Table of Debye temperature, elastic constant C44, elastic constant C11 and estimated Vickers hardness for crystals that contain antimony

The following table gives calculated values for 8 crystals that contain antimony: the Debye temperature, elastic constant C44, elastic constant C11 and estimated Vickers hardness, obtained with SevenNet-0 in SevenNet 0.13.0. Calculations of this kind do not show whether all of these crystals can be made, and some of them exist only on paper.

```
crystal	structure	elastic Debye temperature (K)	C44 (GPa)	C11 (GPa)	estimated Vickers hardness (GPa)
Al2Ga4Sb3P3	P-4m2	249.01	23	86.64	3.15
Ga4SbAsP2	P-42m	269.63	30	86.43	3.86
AlGa2SbAs2	P3m1	244.82	19	85.12	3.36
Al2GaSb3	P3m1	209.44	16	70.87	2.58
AlGa3In2Sb6	P3m1	170.83	13	56.49	2.05
Al2In4Sb5As	P3m1	167.64	13	55.98	1.95
Al2In4Sb5P	P3m1	167.63	13	55.44	1.89
GaIn6Sb7	R3m	156.05	12	55.09	1.91
```

No crystal in the table has a Debye temperature above that of Ga4SbAsP2, which is 269.63 K, and none has one below that of GaIn6Sb7, which is 156.05 K. On the whole, the Debye temperature and the elastic constant C11 rise together: where the Debye temperature is higher, the elastic constant C11 is mostly higher too. An exception can be seen in Ga4SbAsP2 and Al2Ga4Sb3P3. With a Debye temperature of 269.63 K against 249.01 K, Ga4SbAsP2 has the higher Debye temperature, and still its elastic constant C11 is lower: 86.43 GPa against 86.64 GPa for Al2Ga4Sb3P3. A mean Debye temperature of 165.54 K is found for the 4 crystals that contain indium, against 243.22 K for the remaining ones.